## The band gap and ionisation energy of films with (11-20) faces that contain nitrogen from calculation

The table below gives the band gap and ionisation energy for 12 films with (11-20) faces that contain nitrogen, all of them calculated with SCAN in VASP. Before these calculations, I had relaxed all structures with PBE.

| crystal | crystal structure | film | band gap (eV) | ionisation energy (eV) |
|---|---|---|---|---|
| Sc3AlN4(11-20) | R-3m | 4.7 Å | 0.26 | 3.5 |
| ScAlN2(11-20) | R-3m | 4.6 Å | 0.42 | 3.7 |
| ScGaN2(11-20) | P3m1 | 10.2 Å | 2.15 | 4.5 |
| ZnCdBrN(11-20) | R3m | 3.5 Å | 0.52 | 4.6 |
| CdSiN2(11-20) | R3m | 9.5 Å | 0.49 | 5.2 |
| In2PN(11-20) | P3m1 | 9.7 Å | 0.44 | 5.3 |
| AlGaPN(11-20) | P3m1 | 7.0 Å | 1.81 | 5.5 |
| InN(11-20) | – | 7 Å, In at the surface | 0.67 | 5.6 |
| AlN(11-20) | wurtzite | 7.8 Å | 3.17 | 5.9 |
| GaInN2(11-20) | – | 7 Å, Ga at the surface | 1.02 | 5.9 |
| Al2PN(11-20) | P3m1 | 3.5 Å | 2.95 | 6.0 |
| BN(11-20) | wurtzite | 5.1 Å | 4.49 | 6.9 |

I observe a general tendency for the ionisation energy to be higher in crystals whose band gap is larger, with some exceptions. I find a departure from this tendency in ScGaN2(11-20) and In2PN(11-20). The band gap is 2.15 eV for ScGaN2(11-20) and 0.44 eV for In2PN(11-20), so it is larger for ScGaN2(11-20), yet the ionisation energy of ScGaN2(11-20), 4.5 eV, is lower than the 5.3 eV of In2PN(11-20). The band gap ranges from 0.26 eV for Sc3AlN4(11-20) to 4.49 eV for BN(11-20).